For 9 crystals of space group I-4m2, the net spin moment per atom, density and volume per atom were calculated with PBE, using GPAW 26.7.0, and are listed below. The mean atomic mass is taken from the formula, not calculated.

| crystal | net moment per atom (μB) | mean atomic mass (u) | density (g/cm³) | volume per atom (Å³) |
|---|---|---|---|---|
| MnS | 0.000 | 43.5 | 3.5 | 20.64 |
| MnPtSb | 0.000 | 123.9 | 10.1 | 20.34 |
| LaGa2FePt | 0.478 | 105.9 | 9.1 | 19.37 |
| CeCuAgGe2 | 0.143 | 91.4 | 7.9 | 19.28 |
| LaFePtGe2 | 0.480 | 107.0 | 9.3 | 19.13 |
| HfVCoSi2 | 0.389 | 68.9 | 7.8 | 14.66 |
| TiTaO4 | 0.131 | 48.8 | 6.4 | 12.71 |
| CoO | 0.000 | 37.5 | 5.5 | 11.40 |
| NiO | 0.000 | 37.3 | 5.6 | 11.02 |

Ordering the crystals by mean atomic mass shows that the density is generally higher where the mean atomic mass is higher. Compared with NiO, MnS has a higher mean atomic mass (43.5 u against 37.3 u) but a density that is lower (3.5 g/cm³ against 5.6 g/cm³). This pair runs against the tendency.

The comparison of MnS and NiO is decided by volume per atom. The atoms of MnS take up 20.64 Å³ each, those of NiO 11.02 Å³. Dividing the mean atomic mass by these volumes gives MnS the lower density, although its atoms are heavier. The density is highest for MnPtSb, at 10.1 g/cm³, and lowest for MnS, at 3.5 g/cm³. Averaged over the 3 crystals that contain platinum, the density is 9.5 g/cm³. For the remaining crystals it is 6.1 g/cm³.